Crystals that contain zinc and their computed band gap and effective hole mass

For 10 crystals that contain zinc I ran LDA calculations in GPAW. The table shows the resulting band gap and effective hole mass. Before these calculations, the geometries had already been relaxed with PBEsol. The average atomic mass is fixed by the formula, so it doesn't depend on the calculations.

```
crystal	structure	band gap (eV)	hole mass (mₑ)	mean atomic mass (u)
Zn3CdSe4	P-43m	0.835	0.182	78.1
Zn3CdTe4	P3m1	0.756	0.205	102.4
ZnSe	wurtzite	1.147	0.238	72.2
Mg2Zn2Te3Se	Pm	0.648	0.262	80.1
Zn3CdS4	P-43m	1.585	0.337	54.6
Nb2ZnCdSe7	C2	0.312	0.348	83.3
MgZn2CdO4	Pm	0.637	0.456	41.4
Na2ZnSe2	Ibam	1.697	0.478	53.9
ZnBeGaCuS4	I-4	1.858	0.509	42.0
Zn3Si2GeN6	C2/m	1.460	0.745	34.1
```

I get the largest effective hole mass for Zn3Si2GeN6, 0.745 mₑ, and the smallest effective hole mass for Zn3CdSe4, 0.182 mₑ. As a rough trend, the entries with a larger effective hole mass have a lower mean atomic mass. It doesn't hold for every pair. For Nb2ZnCdSe7 I get an effective hole mass of 0.348 mₑ and a mean atomic mass of 83.3 u, for ZnSe an effective hole mass of 0.238 mₑ and a mean atomic mass of 72.2 u, so Nb2ZnCdSe7 has the larger effective hole mass but its mean atomic mass is higher. I get a mean effective hole mass of 0.302 mₑ for the 5 crystals that contain selenium and 0.450 mₑ for all others.